**Results for crystals of space group Pm-3m: mean nearest-neighbour distance and elastic constant C12**

The table lists mean nearest-neighbour distance and elastic constant C12 for 15 crystals of space group Pm-3m, calculated with PET-OMAD-S in UPET 0.3.1. Mean atomic mass comes from the formula alone, not from the calculations.

| crystal | mean nearest-neighbour distance (Å) | C12 (GPa) | mean atomic mass (u) |
|---|---|---|---|
| Ca3SiS | 2.805 | 5.4 | 36 |
| Sc3GaGe | 2.683 | 6.4 | 55 |
| Ca3SnS | 2.840 | 9.8 | 54 |
| Lu3ZrTe4 | 2.976 | 12.9 | 141 |
| Sb | 3.061 | 20.4 | 122 |
| GaBi3Br3 | 3.012 | 21.5 | 134 |
| Te | 3.145 | 34.9 | 128 |
| Lu3PbC | 2.564 | 37.4 | 149 |
| Se | 2.785 | 60.7 | 79 |
| S | 2.532 | 61.8 | 32 |
| YIn3N4 | 2.358 | 99.0 | 61 |
| YGa3N4 | 2.227 | 101.3 | 44 |
| HfNb3CN3 | 2.212 | 111.4 | 64 |
| YAl3N4 | 2.175 | 126.5 | 28 |
| HfNb3N4 | 2.203 | 140.5 | 64 |

The elastic constant C12 ranges from 5.4 GPa for Ca3SiS to 140.5 GPa for HfNb3N4. As a rule, though not without exceptions, a crystal with a higher elastic constant C12 has a smaller mean nearest-neighbour distance. Te and Ca3SiS run against this: Te has the higher elastic constant C12 (34.9 GPa against 5.4 GPa), yet its mean nearest-neighbour distance is larger, 3.145 Å against 2.805 Å.